Listed here are 11 crystals of space group Pmmm that contain bromine together with their mean nearest-neighbour distance and lattice parameter b, which were computed with MACE-MPA-0 using MACE 0.3.16.

```
crystal,mean nearest-neighbour distance (Å),b (Å)
Cs2Ge2I3Br3,3.12,5.87
CsSnI2Br,3.29,5.77
CaMgSnPBr3,2.87,5.75
Y2PBrCl2,2.76,5.59
RbMgHBr2,2.59,4.11
InSnBrO3,2.15,4.09
KMgHBr2,2.56,4.01
NaCdHBr2,2.56,3.88
NaMgHBr2,2.50,3.82
NaZnHBr2,2.44,3.79
MgAgHBr2,2.48,3.76
```

Of all the crystals in the table, Cs2Ge2I3Br3 shows the largest lattice parameter b (5.87 Å) and MgAgHBr2 the smallest (3.76 Å). In general, a larger mean nearest-neighbour distance goes along with a larger lattice parameter b in this set. The tendency does not hold for every pair. NaMgHBr2 has the larger mean nearest-neighbour distance (2.50 Å against 2.15 Å for InSnBrO3), yet its lattice parameter b of 3.82 Å is smaller than that of InSnBrO3, at 4.09 Å. A mean lattice parameter b of 3.90 Å is found for the 6 crystals that contain hydrogen, against 5.41 Å for all other entries. Going down the group in the series NaMgHBr2 3.82 Å, KMgHBr2 4.01 Å, RbMgHBr2 4.11 Å, the lattice parameter b rises at each step. The calculations do not establish that each of these crystals can be made, and some of them have so far existed only on paper.